This table gives calculated minimum direct gaps for 6 crystals that contain tellurium. The method is RPBE, and the calculations were done in GPAW. The crystal structures were relaxed beforehand with PBE. The mean atomic mass is not a calculated result. It follows from the chemical formula.

```json
[
  {"crystal": "SnPbTe2", "structure": "P4/mmm", "minimum direct gap (eV)": 0.2, "mean atomic mass (u)": 145.28},
  {"crystal": "Cd4Te3Se", "structure": "P3m1", "minimum direct gap (eV)": 0.5, "mean atomic mass (u)": 113.93},
  {"crystal": "MgMn2Te3", "structure": "P-3m1", "minimum direct gap (eV)": 0.7, "mean atomic mass (u)": 86.16},
  {"crystal": "ZnPbTe2", "structure": "R3m", "minimum direct gap (eV)": 1.5, "mean atomic mass (u)": 131.94},
  {"crystal": "Mg5PbTe5Se", "structure": "P3m1", "minimum direct gap (eV)": 1.8, "mean atomic mass (u)": 87.14},
  {"crystal": "BeTe", "structure": "wurtzite", "minimum direct gap (eV)": 2.9, "mean atomic mass (u)": 68.31}
]
```

As a rule here, the minimum direct gap is smaller in crystals whose mean atomic mass is higher. Compare ZnPbTe2 with Cd4Te3Se. With 131.94 u against 113.93 u, ZnPbTe2 has the higher mean atomic mass. Its minimum direct gap, however, is larger, at 1.5 eV against 0.5 eV. BeTe has the largest minimum direct gap in the table, 2.9 eV. The smallest minimum direct gap belongs to SnPbTe2, at 0.2 eV.